# Minimum direct gaps for a set of crystals that contain calcium

Collected here are the minimum direct gaps of 10 crystals that contain calcium, as obtained from r2SCAN calculations in GPAW. The mean atomic mass in the table is not a result of the calculations but follows from the formula.

```
crystal     structure  minimum direct gap (eV)  mean atomic mass (u)
CaH2CClO3        C2/m                     4.15                    17
SrCaTi2O6       I-42m                     2.60                    32
CaCd2C3N6        C2/m                     3.20                    32
KCa4AsO3        P-6m2                     1.93                    36
CaBeSeS          P3m1                     2.27                    40
BaCaZrTiO6       P4mm                     2.51                    41
Ca3GeO          Pm-3m                     0.27                    42
Ca2NbBiO6        Amm2                     3.57                    48
CaLaAgTeO6      F-43m                     0.64                    51
Ba3CaNb2O9   P6_3/mmc                     3.69                    52
```

At one end of the range lies CaH2CClO3, with a minimum direct gap of 4.15 eV. At the other lies Ca3GeO, with 0.27 eV. Within this set, the minimum direct gap and the mean atomic mass do not follow each other in any clear way.